## Crystals that contain indium: formation energy, mean nearest-neighbour distance and density

Calculated values (PET-OMAD-S, UPET 0.3.1) of the formation energy, mean nearest-neighbour distance and density for 11 crystals that contain indium follow. No calculation lies behind the mean atomic mass. The formula fixes it. These results say nothing about whether all the crystals can be made, and some are purely hypothetical.

| crystal | mean atomic mass (u) | formation energy (eV/atom) | mean nearest-neighbour distance (Å) | density (g/cm³) |
|---|---|---|---|---|
| Al2In2SbP3 (Cmm2) | 62.3 | -0.2619 | 2.47 | 4.2 |
| Nb6InSn (Pm-3) | 98.9 | -0.1087 | 2.70 | 9.0 |
| YInN2 (P2_1/m) | 57.9 | -0.8533 | 2.32 | 7.1 |
| AlInAsP (Cm) | 61.9 | -0.3465 | 2.44 | 4.3 |
| InB5Sb5As (Cm) | 71.0 | 0.3874 | 2.25 | 6.1 |
| AlIn4BAs6 (P3m1) | 78.9 | -0.0181 | 2.47 | 5.3 |
| GaIn3SbAs3 (Pm) | 95.1 | -0.1514 | 2.58 | 5.6 |
| InAg3Au3Sn (P3m1) | 143.5 | -0.0837 | 2.91 | 13.2 |
| AlInB2N4 (P3m1) | 27.4 | -0.4774 | 1.69 | 4.9 |
| Al3Ga3InSb7 (Cm) | 89.8 | -0.1085 | 2.66 | 5.0 |
| AlGa2InAsN3 (Cm) | 49.8 | -0.3071 | 1.98 | 5.1 |

Mean nearest-neighbour distance ranges from 1.69 Å for AlInB2N4 to 2.91 Å for InAg3Au3Sn. On the whole, sorting by mean atomic mass also sorts by mean nearest-neighbour distance, with some departures. InB5Sb5As and AlInAsP do not fit. The mean atomic mass is higher for InB5Sb5As (71.0 u against 61.9 u), while the mean nearest-neighbour distance of InB5Sb5As is smaller (2.25 Å against 2.44 Å).